## Maximum atomic spin moment and maximum gap near the Fermi level of point defects in crystals that contain oxygen

For 9 point defects in crystals that contain oxygen, we worked out the maximum atomic spin moment and maximum gap near the Fermi level. The method was r2SCAN+rVV10, and the program was VASP. The table shows the values. Before these calculations, the structures had been relaxed with a different method, PBEsol.

| crystal | crystal structure | defect | max. spin moment of an atom (μB) | max. gap near the Fermi level (eV) |
|---|---|---|---|---|
| La2ZnNiO6 | R-3 | La-on-Ni antisite, cell of 40 atoms | 0.1 | 0.462 |
| GeNi2O4 | spinel | Ni vacancy, cell of 27 atoms | 1.6 | 0.678 |
| Cr2O3 | R-3c | Cr vacancy, cell of 39 atoms | 2.8 | 1.579 |
| AlGaO3 | – | Hg-doped, sheet, cell of 35 atoms | 0.1 | 2.047 |
| MgZnSiO4 | Imma | Cu-doped, cell of 28 atoms | 0.7 | 2.422 |
| Ba2HfTiO6 | Fm-3m | Ba vacancy, cell of 29 atoms | 0.1 | 2.689 |
| AlGa2InO6 | R3 | In vacancy, cell of 39 atoms | 0.5 | 2.819 |
| ZrHfSi2O8 | I-4m2 | Si vacancy (site 1 of 2), cell of 35 atoms | 0.8 | 3.669 |
| ZrHfO4 | I4_1/a | Li interstitial, cell of 25 atoms | 0.2 | 3.789 |

Looking at the maximum atomic spin moment and the maximum gap near the Fermi level together, we find no clear relation between them. Taking only the 3 crystals that contain hafnium, the mean maximum gap near the Fermi level is 3.382 eV. Taking all the others, it is 1.668 eV.